For 9 crystals that contain scandium, elastic constant C13 and elastic constant C44 were calculated with PBEsol, using the unnamed code.

```json
[
  {"crystal": "ScGa3O6 (R-3)", "C13 (GPa)": 87.16, "C44 (GPa)": 60.1},
  {"crystal": "ScGaAu (P6_3mc)", "C13 (GPa)": 72.70, "C44 (GPa)": 47.9},
  {"crystal": "Lu4ScAl2GaO12 (R3)", "C13 (GPa)": 119.41, "C44 (GPa)": 79.4},
  {"crystal": "ScInTe2 (R-3m)", "C13 (GPa)": 25.86, "C44 (GPa)": 35.7},
  {"crystal": "ScAlN2 (P4/mmm)", "C13 (GPa)": 133.06, "C44 (GPa)": 202.2},
  {"crystal": "ScInW2O8 (P-3m1)", "C13 (GPa)": 18.52, "C44 (GPa)": 12.4},
  {"crystal": "ScPd7As2 (I4/mmm)", "C13 (GPa)": 142.31, "C44 (GPa)": 68.3},
  {"crystal": "ScFeBi2O6 (R3)", "C13 (GPa)": 57.98, "C44 (GPa)": 39.9},
  {"crystal": "Sc3GaAs4 (P3m1)", "C13 (GPa)": 30.44, "C44 (GPa)": 15.8}
]
```

Crystals with a higher elastic constant C13 mostly have a higher elastic constant C44 as well. ScPd7As2 does not fit this trend. Its elastic constant C13 is higher than that of Lu4ScAl2GaO12 (142.31 GPa against 119.41 GPa), yet its elastic constant C44 is lower (68.3 GPa against 79.4 GPa).

Not every crystal here is known to be makeable. Calculations of this kind cannot settle that, and some of these crystals exist only on paper.